### Calculated values of maximum gap near the Fermi level and change in volume per atom, antimony-doped crystals

Values of maximum gap near the Fermi level and change in volume per atom were calculated for 12 antimony-doped crystals using r2SCAN in VASP and are tabulated here.

```
crystal    crystal structure                                                                 defect  max. gap near the Fermi level (eV)  change in volume (%)
SiC                     P3m1                                             Sb-doped, cell of 40 atoms                               2.127                   2.3
SiGe                    Pmma                                             Sb-doped, cell of 32 atoms                               0.581                   1.6
TiSi4C5                  R3m                                             Sb-doped, cell of 40 atoms                               1.707                   2.4
HfSiC2                   R3m  Sb-doped, +2.25% biaxial strain in the (0001) plane, cell of 28 atoms                               1.111                   1.2
Ba2ZrTiO6              Fm-3m                                             Sb-doped, cell of 40 atoms                               1.764                   0.2
Mg2C3                   Pnnm                                             Sb-doped, cell of 30 atoms                               0.834                   5.3
Ti5SiN8                  I-4                                             Sb-doped, cell of 28 atoms                               1.631                   1.6
TlPbI3                  Cmcm                                             Sb-doped, cell of 30 atoms                               1.828                   0.1
PbTe               rock salt                                             Sb-doped, cell of 32 atoms                               0.859                  -1.0
TiSiC2                  P3m1                                             Sb-doped, cell of 48 atoms                               1.066                   1.8
Ga3InAs4                P3m1                                             Sb-doped, cell of 48 atoms                               0.274                   1.0
CdSe             zinc blende                                             Sb-doped, cell of 32 atoms                               1.041                   2.3
```

The change in volume per atom ranges from -1.0 % for Sb-doped PbTe to 5.3 % for Sb-doped Mg2C3. The data give no clear connection between change in volume per atom and maximum gap near the Fermi level. The 5 crystals that contain carbon have a mean change in volume per atom of 2.6 %, against 0.8 % for the others.